# Calculated density and Poisson's ratio of crystals of space group Pm

Calculated density and Poisson's ratio are given for 8 crystals of space group Pm, using PET-MAD-S 1.6 as implemented in UPET.

| crystal | density (g/cm³) | Poisson's ratio |
|---|---|---|
| Ti2TaNbSi8 | 5.720 | 0.22 |
| Ga4In4Sb7As | 5.547 | 0.27 |
| Zn8Te3Se3S2 | 5.213 | 0.29 |
| Zr2As3S12N | 2.953 | 0.29 |
| Li2SeC2SN2 | 1.677 | 0.35 |
| ZnCd3SeS3 | 4.868 | 0.36 |
| Na8Tl2Br2ClF7 | 4.259 | 0.25 |
| Cu2AgAu3Sn2 | 12.200 | 0.42 |

Poisson's ratios range from 0.22 for Ti2TaNbSi8 to 0.42 for Cu2AgAu3Sn2. Across these crystals, density does not follow Poisson's ratio in any evident way.